**Crystals of the CsCl type, calculated volume per atom and density**

In the table below, 11 crystals of the CsCl type are listed together with their volume per atom and density, which were calculated with PBEsol+D4 using GPAW. It should be noted that the mean atomic mass is taken from the formula rather than from the calculations.

| crystal | mean atomic mass (u) | volume per atom (Å³) | density (g/cm³) |
|---|---|---|---|
| TiAl | 37.42 | 15.49 | 4.0 |
| CsI | 129.91 | 44.42 | 4.9 |
| AlNi | 42.84 | 11.58 | 6.1 |
| TiNi | 53.28 | 12.97 | 6.8 |
| TlI | 165.64 | 37.75 | 7.3 |
| RbAu | 141.22 | 31.49 | 7.4 |
| NbRu | 96.99 | 15.29 | 10.5 |
| InRh | 108.86 | 15.96 | 11.3 |
| AlAu | 111.98 | 15.78 | 11.8 |
| AlPt | 111.03 | 14.13 | 13.0 |
| AlIr | 109.60 | 13.15 | 13.8 |

For most entries, a larger volume per atom is accompanied by a higher mean atomic mass. This does not hold for TiAl and AlIr. The volume per atom of TiAl is larger (15.49 Å³ against 13.15 Å³), but its mean atomic mass is lower (37.42 u against 109.60 u). For the 5 crystals that contain aluminium, the mean volume per atom is 14.03 Å³. For the remaining crystals it is 26.31 Å³. In this set, the volume per atom is largest for CsI and smallest for AlNi, with values of 44.42 Å³ and 11.58 Å³. TiAl (volume per atom 15.49 Å³, mean atomic mass 37.42 u) and NbRu (volume per atom 15.29 Å³, mean atomic mass 96.99 u) agree closely in the first property but not in the second.